## Density and volume per atom of crystals of space group R3m

The density and volume per atom shown here for 13 crystals of space group R3m were not measured but calculated, with PBEsol as implemented in VASP 6.6.1. Values of the mean atomic mass were taken from the chemical formula and did not come from the calculations.

```json
[
  {"crystal": "In4CdAs4S", "mean atomic mass (u)": 90, "density (g/cm³)": 5.428, "volume per atom (Å³)": 27.636},
  {"crystal": "BiAs", "mean atomic mass (u)": 142, "density (g/cm³)": 8.656, "volume per atom (Å³)": 27.231},
  {"crystal": "CdSnPb2Se4", "mean atomic mass (u)": 120, "density (g/cm³)": 7.580, "volume per atom (Å³)": 26.326},
  {"crystal": "BaSrHf2Pt4Bi4", "mean atomic mass (u)": 183, "density (g/cm³)": 11.669, "volume per atom (Å³)": 26.068},
  {"crystal": "Ga4SbAs3", "mean atomic mass (u)": 78, "density (g/cm³)": 5.379, "volume per atom (Å³)": 24.136},
  {"crystal": "Al2In2AsP3", "mean atomic mass (u)": 56, "density (g/cm³)": 3.994, "volume per atom (Å³)": 23.460},
  {"crystal": "CuSiBiS", "mean atomic mass (u)": 83, "density (g/cm³)": 6.126, "volume per atom (Å³)": 22.542},
  {"crystal": "Y2CoAgSb2", "mean atomic mass (u)": 98, "density (g/cm³)": 7.319, "volume per atom (Å³)": 22.239},
  {"crystal": "InAg3Au", "mean atomic mass (u)": 127, "density (g/cm³)": 11.800, "volume per atom (Å³)": 17.883},
  {"crystal": "V6BiSb3", "mean atomic mass (u)": 88, "density (g/cm³)": 8.350, "volume per atom (Å³)": 17.498},
  {"crystal": "CoAgSi2As2", "mean atomic mass (u)": 62, "density (g/cm³)": 6.254, "volume per atom (Å³)": 16.498},
  {"crystal": "CaZr2PbO6", "mean atomic mass (u)": 53, "density (g/cm³)": 6.109, "volume per atom (Å³)": 14.290},
  {"crystal": "Nb4C3", "mean atomic mass (u)": 58, "density (g/cm³)": 7.918, "volume per atom (Å³)": 12.213}
]
```

The highest density in the table was found for InAg3Au (11.800 g/cm³), the lowest for Al2In2AsP3 (3.994 g/cm³). The density and the mean atomic mass tended to rise together: where the density was higher, the mean atomic mass was usually higher as well. An exception to this tendency was Nb4C3: its density was higher than that of In4CdAs4S (7.918 g/cm³ against 5.428 g/cm³), yet its mean atomic mass was lower (58 u against 90 u). The heavier atoms of In4CdAs4S were outweighed by the space they occupied, 27.636 Å³ per atom against 12.213 Å³ for Nb4C3, and this made In4CdAs4S the less dense crystal. The density was almost equal for BaSrHf2Pt4Bi4 (11.669 g/cm³) and InAg3Au (11.800 g/cm³), whereas the mean atomic mass was 183 u for the former and 127 u for the latter.